Crystals of space group Cmm2: calculated band gap, lattice parameter b and lattice parameter c

For 7 crystals of space group Cmm2, we calculated the band gap, lattice parameter b and lattice parameter c using rVV10 as implemented in the unnamed plane-wave code, and the results are collected here.

| crystal | band gap (eV) | b (Å) | c (Å) |
|---|---|---|---|
| Ba3Ti2SnO9 | 2.33 | 17.24 | 4.18 |
| Ba3HfTi2O9 | 2.19 | 17.27 | 4.20 |
| Ba3ZrTi2O9 | 2.14 | 17.29 | 4.22 |
| CdSn5Se6 | 0.00 | 22.31 | 4.10 |
| CdSn5S6 | 0.17 | 21.54 | 4.06 |
| WMoTe4 | 0.81 | 14.48 | 6.22 |
| CdSn5O6 | 0.00 | 16.40 | 4.82 |

No clear trend links the lattice parameter b to the band gap within this table. The mean band gap comes to 2.22 eV across the 3 crystals that contain titanium, and to 0.25 eV across the others.